Films with (110) faces: work function, density of states near the Fermi level and mean nearest-neighbour distance

The table covers 13 films with (110) faces. Each row gives work function, density of states near the Fermi level and mean nearest-neighbour distance as calculated with vdW-DF-cx, using SIESTA.

```
crystal       crystal structure                    film  work function (eV)  DOS within 0.2 eV of the Fermi level (states/eV per atom)  mean nearest-neighbour distance (Å)
V2MnCo(110)              P4/mmm                   4.0 Å                4.32                                                       0.95                                 2.31
Co3Ni(110)               P4/mmm                   3.4 Å                4.38                                                       1.33                                 2.35
MnNi(110)             CsCl type                  10.3 Å                4.42                                                       0.63                                 2.45
FeNiPt2(110)                  –  8 Å, Ni at the surface                5.01                                                       0.86                                 2.54
FeCoPt2(110)                  –  8 Å, Co at the surface                4.94                                                       1.16                                 2.55
NiPt(110)                P4/mmm                  17.1 Å                5.14                                                       1.63                                 2.59
FePt(110)                     –  8 Å, Fe at the surface                4.89                                                       1.12                                 2.63
MnFePt2(110)                  –  8 Å, Mn at the surface                4.64                                                       0.85                                 2.65
PtRu(110)                P4/mmm                   5.7 Å                5.06                                                       1.39                                 2.66
HfRu(110)             CsCl type                  11.3 Å                4.07                                                       0.60                                 2.73
GaBi(110)           zinc blende                   6.7 Å                4.08                                                       0.13                                 2.78
Al(110)                     fcc                   8.5 Å                3.73                                                       0.55                                 2.80
YBi(110)              rock salt                  11.0 Å                3.64                                                       0.33                                 3.08
```

As a rule, though not a strict one, a crystal with a higher density of states near the Fermi level also has a larger work function. Co3Ni(110) and FeNiPt2(110) go against this: Co3Ni(110) has the higher density of states near the Fermi level (1.33 states/eV per atom against 0.86 states/eV per atom), yet its work function is smaller, 4.38 eV against 5.01 eV. Averaged over the crystals that contain platinum, 6 in all, the density of states near the Fermi level is 1.17 states/eV per atom. For the rest it is 0.65 states/eV per atom.